For a first look at crystals that contain hafnium, the table shows the mean nearest-neighbour distance and density of 12 of them, as calculated with MACE-MPA-0 in MACE 0.3.16. The mean atomic mass only depends on which atoms are in the formula, so it is not part of the calculated results.

```
crystal               mean nearest-neighbour distance (Å)  density (g/cm³)  mean atomic mass (u)
HfSiO4 (Pmc2_1)                                      1.76              4.3                    45
HfSi2N4 (Pm)                                         1.79              5.6                    42
HfTi6C7 (R-3m)                                       2.19              6.2                    39
HfCu2Se3 (C2/m)                                      2.46              7.0                    90
ZrHfO4 (Cmmm)                                        2.10              7.1                    56
CaHfRu4Ge4 (C2/m)                                    2.55              8.6                    91
Hf2TiSnPb4O12 (Imm2)                                 2.10              9.0                    77
HfNbCN (P-6m2)                                       2.16              9.1                    74
ZrHf3O8 (Amm2)                                       2.06              9.2                    63
BaHf3O6 (R3m)                                        2.14              9.3                    77
ZrHf2C3 (P2/m)                                       2.33             10.5                    81
Hf3CN2 (Immm)                                        2.27             13.4                    96
```

There is a tendency here: a higher mean atomic mass usually goes along with a larger mean nearest-neighbour distance. The trend is not followed by ZrHf3O8 and HfTi6C7. The mean atomic mass of ZrHf3O8 is higher (63 u, against 39 u for HfTi6C7), while the mean nearest-neighbour distance of ZrHf3O8, at 2.06 Å, is smaller than the 2.19 Å of HfTi6C7. Of all the crystals in the table, CaHfRu4Ge4 has the largest mean nearest-neighbour distance, 2.55 Å, and HfSiO4 has the smallest, 1.76 Å.